## Electronic permittivity, static permittivity and mean nearest-neighbour distance across a set of crystals of three elements

The following table summarises calculated electronic permittivity, static permittivity and mean nearest-neighbour distance for 9 crystals of three elements, obtained with r2SCAN in the unnamed code.

\begin{tabular}{lrrrr}
\hline
crystal & structure & electronic relative permittivity & static relative permittivity & mean nearest-neighbour distance (Å) \\
\hline
Al4AsP3 & Amm2 & 7.5 & 9.7 & 2.382 \\
BeCd2Te3 & Imm2 & 7.4 & 10.4 & 2.586 \\
Si4SnC5 & I-4 & 7.2 & 10.7 & 1.913 \\
LiAlTe2 & I-42d & 5.6 & 7.7 & 2.665 \\
KMgP & P4/nmm & 5.3 & 10.2 & 2.889 \\
Zr3HfO8 & P-42m & 5.0 & 64.4 & 2.066 \\
Mg6TeSe5 & P3m1 & 4.4 & 6.9 & 2.592 \\
ZnGeO3 & R3c & 4.3 & 17.9 & 1.892 \\
ThZr2O6 & C2/m & 4.2 & 18.1 & 2.067 \\
\hline
\end{tabular}

Among all entries, the largest mean nearest-neighbour distance is found for KMgP and the smallest mean nearest-neighbour distance for ZnGeO3, with values of 2.889 Å and 1.892 Å respectively. The mean nearest-neighbour distance and the static permittivity broadly move in opposite directions. Where the mean nearest-neighbour distance is larger, the static permittivity is usually lower. The trend does not hold for every pair. For KMgP the mean nearest-neighbour distance is 2.889 Å, larger than the 2.592 Å of Mg6TeSe5, but the static permittivity of KMgP is 10.2, which is higher than the 6.9 found for Mg6TeSe5. For Zr3HfO8 and ThZr2O6, the mean nearest-neighbour distance takes almost the same value (2.066 Å and 2.067 Å), whereas the static permittivity clearly does not (64.4 and 18.1).